Using UPET 0.3.1 at the PET-OMat-S level, we obtain the volume per atom and density for 12 crystals of space group I4/mmm. The table below summarizes them. The calculations do not produce the mean atomic mass. We obtain it from the formula.

```
crystal    volume per atom (Å³)  mean atomic mass (u)  density (g/cm³)
LiCu2N2                    9.62                    32            5.592
CrReW2O12                 13.92                    50            5.948
Zr2AlN3                   11.16                    42            6.234
Nd2SbO2                   22.12                    88            6.640
ZrV2Co2                   14.78                    62            6.988
NbGe3                     17.54                    78            7.357
YRu2P2                    15.70                    71            7.468
AgSn3                     25.33                   116            7.606
BaPd2As2                  21.63                   100            7.677
AlMo2                     15.59                    73            7.770
TaNb4N5                   11.04                    62            9.361
HfAu2                     18.67                   191           16.971
```

As a rule, though not without exception, the crystals with the larger volume per atom also show the higher mean atomic mass. Nd2SbO2 and HfAu2 depart from the trend. With a volume per atom of 22.12 Å³, Nd2SbO2 exceeds HfAu2 (18.67 Å³), yet the mean atomic mass of Nd2SbO2, 88 u, is lower than that of HfAu2, 191 u. For the volume per atom, AgSn3 marks the upper end of the table at 25.33 Å³, and LiCu2N2 marks the lower end at 9.62 Å³.